This table contains 10 films that contain caesium with their band gap and surface energy, calculated with PBE in VASP.

| crystal | crystal structure | film | band gap (eV) | surface energy (J/m²) |
|---|---|---|---|---|
| CsLiTeO4(100) | I-4 | 9.1 Å | 2.636 | 0.24 |
| CsK3Cl4(11-20) | R-3m | 6.9 Å | 3.994 | 0.23 |
| Cs2LiCl3(110) | Cmcm | 12.6 Å | 4.336 | 0.16 |
| Cs2PdC2(11-20) | P-3m1 | 5.8 Å | 0.793 | 0.14 |
| CsI(110) | rock salt | 11.1 Å | 3.462 | 0.13 |
| CsAgCl2(001) | Cmcm | 5.8 Å | 2.849 | 0.10 |
| Cs2ScInF6(110) | Fm-3m | 6.7 Å | 4.224 | 0.10 |
| CsCl(001) | rock salt | 7.1 Å | 4.610 | 0.08 |
| CsGeBr3(11-20) | R3m | 4.0 Å | 2.945 | 0.07 |
| Cs2SnI4Br2(101) | I4/mmm | 6.8 Å | 0.838 | 0.04 |

No clear dependence of band gap on surface energy is apparent in these data. Crystals that contain chlorine (4 entries) have a mean band gap of 3.947 eV, the others one of 2.483 eV.